For this report, the net spin moment per atom and band gap of 15 crystals that contain iron were calculated with HSE06 using VASP, and the results are collected in the following table. All calculations were done on structures that had previously been relaxed with r2SCAN. While the other values come from the calculations, the mean atomic mass is fixed by the formula of each crystal.

| crystal | structure | net moment per atom (μB) | mean atomic mass (u) | band gap (eV) |
|---|---|---|---|---|
| RbFeBr4 | P4/mmm | 0.00 | 76.82 | 1.72 |
| FeSbO3 | R3m | 0.00 | 45.12 | 3.27 |
| Sr2HfFeO6 | Fm-3m | 0.20 | 50.56 | 0.00 |
| Ba2FeF6 | I4/mmm | 0.44 | 49.39 | 3.82 |
| TaFePb2O6 | Pmm2 | 0.50 | 74.72 | 2.12 |
| Ba2TaFeO6 | Fm-3m | 0.50 | 60.74 | 2.82 |
| Al2FeRuO6 | C2/m | 0.50 | 30.69 | 0.00 |
| RbFeCl3 | P6_3/mmc | 0.80 | 49.53 | 3.04 |
| BaFeO3 | cubic perovskite | 0.80 | 48.23 | 0.00 |
| FePO4 | P6_422 | 0.83 | 25.14 | 3.83 |
| Ca2Fe2BrClO4 | Cm | 1.00 | 37.12 | 2.82 |
| CaFeBrO2 | C2/m | 1.00 | 41.56 | 2.81 |
| Li3Fe3PtO8 | R-3m | 1.00 | 34.10 | 2.44 |
| FeHO2 | Pmn2_1 | 1.25 | 22.21 | 2.58 |
| ZnFe4NiO8 | R3m | 1.57 | 33.96 | 2.37 |

- There is a tendency in the table for a higher mean atomic mass to go together with a smaller net spin moment per atom, even if not every crystal fits it.
- Not all crystals fit this pattern, as the case of TaFePb2O6 and FeSbO3 shows: the mean atomic mass of TaFePb2O6 is higher (74.72 u against 45.12 u), while its net spin moment per atom is larger (0.50 μB against 0.00 μB).
- This is not the only exception, as the values for CaFeBrO2 and Al2FeRuO6 show too: at 41.56 u, the mean atomic mass of CaFeBrO2 is higher than the 30.69 u of Al2FeRuO6, but the net spin moment per atom of CaFeBrO2, 1.00 μB, is larger than the 0.50 μB of Al2FeRuO6.